Poisson's ratio and band gap of crystals that contain antimony

The Poisson's ratio and band gap shown below for 7 crystals that contain antimony were calculated with r2SCAN+D3(BJ), with every run done in VASP.

| crystal | structure | Poisson's ratio | band gap (eV) |
|---|---|---|---|
| InAlSb2 | P3m1 | 0.278 | 0.926 |
| AlSb | wurtzite | 0.267 | 1.411 |
| Al4Sb3P | P-43m | 0.263 | 1.217 |
| Al4Ga2Sb3As3 | Pm | 0.257 | 0.805 |
| BiSbSe2S | P2/m | 0.244 | 0.322 |
| BiSbSe3 | R3m | 0.243 | 0.380 |
| Sb2Te2Se | Cm | 0.238 | 0.197 |

- AlSb has the largest band gap in the set, at 1.411 eV, while the smallest band gap belongs to Sb2Te2Se, at 0.197 eV.
- On the whole, the higher the Poisson's ratio, the larger the band gap.
- InAlSb2 goes against the trend when set beside AlSb. Its Poisson's ratio is higher, 0.278 against 0.267, while its band gap is smaller, 0.926 eV against 1.411 eV.
- Mean band gap: 0.300 eV for the 3 crystals that contain selenium, 1.090 eV for all others.